The minimum direct gaps of crystals that contain sulfur

Calculated values of the minimum direct gaps are given below for 9 crystals that contain sulfur. They were obtained with optB88-vdW, using VASP 6.6.1. The geometries had been obtained in advance by relaxation with rVV10. It should be borne in mind that the mean atomic mass is determined by the chemical formula alone and was not calculated.

```
crystal           mean atomic mass (u)  minimum direct gap (eV)
Ge3SnSe2S2 (Pm)                     70                     1.20
CdSn5S6 (Pm)                        75                     0.86
SnS (Pnma)                          75                     1.13
WMoS4 (P-3m1)                       68                     1.38
Ge4Sn4Te9S3 (P1)                   100                     0.44
Sn4TeSeS2 (Pm)                      93                     0.82
Ge4Se3S (Pm)                        70                     1.12
Sn4Se3S (Pm)                        93                     0.97
WMo3S8 (P-6m2)                      61                     1.41
```

The largest minimum direct gap in the table is found for WMo3S8 (1.41 eV), and the smallest minimum direct gap for Ge4Sn4Te9S3 (0.44 eV). In general, a higher mean atomic mass is accompanied by a smaller minimum direct gap, although the relation is not strict.

Comparison of SnS with Ge4Se3S shows a departure from this pattern. The mean atomic mass of SnS is higher (75 u compared with 70 u), whereas its minimum direct gap is larger (1.13 eV compared with 1.12 eV). Averaged over the 6 crystals that contain tin, the minimum direct gap amounts to 0.90 eV. For the rest of the table the corresponding mean is 1.30 eV.